**Calculated ionisation energy, surface energy, mean nearest-neighbour distance and minimum direct gap of films with (11-20) faces**

For 20 films with (11-20) faces, the ionisation energy, surface energy, mean nearest-neighbour distance and minimum direct gap were calculated with PBEsol in VASP 6.6.1. The values are collected in the following table.

```
crystal            crystal structure    film  ionisation energy (eV)  surface energy (J/m²)  mean nearest-neighbour distance (Å)  minimum direct gap (eV)
Ca2SbCl(11-20)                  P3m1   4.6 Å                   4.215                  0.447                                 2.79                      1.5
CsClO3(11-20)                    R3m  12.7 Å                   6.417                  0.141                                 1.83                      5.2
KSn2AsBr2(11-20)               P-6m2   6.3 Å                   4.398                  0.318                                 2.93                      0.3
Al3SbAs2(11-20)                 P3m1   4.1 Å                   5.476                  0.579                                 2.44                      1.8
Al2InPN2(11-20)                 P3m1   3.5 Å                   5.783                  0.762                                 1.92                      2.2
MgCd3Te2S2(11-20)                R3m  10.8 Å                   5.449                  0.276                                 2.57                      1.3
Al2InP3(11-20)                  P3m1   7.9 Å                   5.602                  0.821                                 2.37                      1.5
MgZn2Te3(11-20)                 P3m1   8.7 Å                   5.418                  0.316                                 2.62                      2.0
Al2SbP(11-20)                    R3m  10.3 Å                   4.979                  0.625                                 2.43                      0.8
GaInAsP(11-20)                   R3m   8.1 Å                   5.124                  0.546                                 2.43                      1.3
LaAlO3(11-20)                   R-3c   5.4 Å                   5.874                  1.293                                 1.94                      3.8
AlAs(11-20)                 wurtzite   6.0 Å                   5.467                  0.787                                 2.44                      1.3
AlInSbP(11-20)                  P3m1   4.2 Å                   5.437                  0.493                                 2.43                      1.8
Sc3AlN4(11-20)                  R-3m   6.2 Å                   3.696                  2.624                                 2.00                      1.4
MgZnSe2(11-20)                   R3m   6.1 Å                   5.824                  0.468                                 2.43                      2.3
Cd2HgTeS2(11-20)                P3m1   4.3 Å                   5.613                  0.208                                 2.51                      1.7
Li2TaSbO6(11-20)                 R-3   5.2 Å                   6.678                  1.106                                 1.91                      2.6
YCuSO(11-20)                     R3m   7.6 Å                   4.119                  0.997                                 2.14                      1.8
In2SbAs(11-20)                  P3m1   4.4 Å                   5.146                  0.365                                 2.64                      1.5
Ge4SnTe2S3(11-20)                R3m   8.1 Å                   4.816                  0.266                                 2.53                      0.9
```

With 5.2 eV, the minimum direct gap of CsClO3(11-20) is the largest in the table. That of KSn2AsBr2(11-20), 0.3 eV, is the smallest. For most pairs of crystals, the one with the higher ionisation energy also has the larger minimum direct gap. The trend does not hold for MgCd3Te2S2(11-20) and YCuSO(11-20). Although the ionisation energy of MgCd3Te2S2(11-20) is higher, at 5.449 eV compared with 4.119 eV, its minimum direct gap is smaller: 1.3 eV against 1.8 eV. Another counterexample is given by Al2InP3(11-20) and MgZn2Te3(11-20). With 5.602 eV, the ionisation energy of Al2InP3(11-20) is higher than the 5.418 eV of MgZn2Te3(11-20), whereas the minimum direct gap of Al2InP3(11-20), 1.5 eV, is smaller than that of MgZn2Te3(11-20), 2.0 eV. Averaged over the 4 crystals that contain oxygen, the minimum direct gap is 3.4 eV. For the remaining crystals the mean is 1.5 eV.